### Films with (010) faces that contain tungsten: mean nearest-neighbour distance, surface energy and work function

The following table gives mean nearest-neighbour distance, surface energy and work function for 6 films with (010) faces that contain tungsten. The values were obtained from r2SCAN calculations performed with GPAW 26.7.0.

| crystal | crystal structure | film | mean nearest-neighbour distance (Å) | surface energy (J/m²) | work function (eV) |
|---|---|---|---|---|---|
| WMoSi3Ge(010) | Amm2 | 6.8 Å | 2.54 | 2.19 | 4.30 |
| W2Si3Ge(010) | Amm2 | 9.1 Å | 2.52 | 2.22 | 4.36 |
| WMoSi4(010) | Cmmm | 11.7 Å | 2.54 | 2.53 | 4.54 |
| NbW(010) | Cmmm | 11.3 Å | 2.75 | 2.81 | 4.66 |
| WMo(010) | Cmme | 8.9 Å | 2.67 | 3.24 | 4.73 |
| ReW3(010) | Immm | 8.9 Å | 2.66 | 3.38 | 4.95 |

The work function ranges from 4.30 eV for WMoSi3Ge(010) to 4.95 eV for ReW3(010). Ordering the entries by surface energy reproduces their order by work function exactly. Separating the table into the 3 crystals that contain silicon and the rest gives mean values of work function of 4.40 eV and 4.78 eV, respectively.